Here are 9 crystals of three elements, with their density and band gap as calculated with PBE+D3(BJ) using VASP 6.6.1.

| crystal | structure | density (g/cm³) | band gap (eV) |
|---|---|---|---|
| SnAs2Se2 | P-3m1 | 4.97 | 0.0 |
| Sn2SeO | R-3m | 6.62 | 0.0 |
| LaPd3P | I-43m | 8.95 | 0.0 |
| WBr2Cl2 | Cmmm | 4.02 | 0.0 |
| ZnSiP2 | I-42d | 3.46 | 1.3 |
| Cs2Ga2Se5 | C2/c | 4.48 | 2.0 |
| CsPbCl3 | cubic perovskite | 4.06 | 3.0 |
| Na3HSe | Pm-3m | 2.83 | 3.1 |
| SrCdCl4 | P-3m1 | 3.40 | 3.4 |

In density, WBr2Cl2 and CsPbCl3 hardly differ (4.02 g/cm³ and 4.06 g/cm³), yet the band gap of WBr2Cl2 is 0.0 eV while that of CsPbCl3 is 3.0 eV. By and large, the higher the density, the smaller the band gap. Not every pair fits. With a density of 4.48 g/cm³, Cs2Ga2Se5 is ahead of WBr2Cl2 at 4.02 g/cm³, but its band gap of 2.0 eV is larger than the 0.0 eV of WBr2Cl2. CsPbCl3 and ZnSiP2 break the pattern too: CsPbCl3 has the higher density of the two (4.06 g/cm³ against 3.46 g/cm³), yet its band gap of 3.0 eV is larger than the 1.3 eV of ZnSiP2.